We calculated the lattice parameter a and band gap of 7 crystals of space group P3m1. The method was vdW-DF2, and the program was SIESTA 5.4.2. The mean atomic mass in the table comes from the formula alone. No calculation was needed for it.

\begin{tabular}{lrrr}
\hline
crystal & a (Å) & mean atomic mass (u) & band gap (eV) \\
\hline
HfTi2CN2 & 3.18 & 52.37 & 0.00 \\
GaAlN2 & 3.23 & 31.18 & 2.37 \\
ScAlN2 & 3.38 & 24.99 & 3.08 \\
La2LuScO6 & 3.81 & 59.37 & 3.36 \\
MgZn3Se2S2 & 4.06 & 55.31 & 1.24 \\
Zn3CdSe2S2 & 4.09 & 66.33 & 0.38 \\
Zn3HgSe2S2 & 4.10 & 77.35 & 0.00 \\
\hline
\end{tabular}

Of all crystals listed, Zn3HgSe2S2 has the largest lattice parameter a (4.10 Å). HfTi2CN2 has the smallest lattice parameter a (3.18 Å). The lattice parameter a generally increases with the mean atomic mass. This holds for most, though not necessarily all, of the crystals.

The trend does not hold for HfTi2CN2 and ScAlN2. HfTi2CN2 has a higher mean atomic mass than ScAlN2 (52.37 u and 24.99 u). Its lattice parameter a of 3.18 Å is still smaller than the 3.38 Å of ScAlN2. Splitting the table helps here. The 3 crystals that contain nitrogen average 3.26 Å in lattice parameter a, and the rest average 4.01 Å.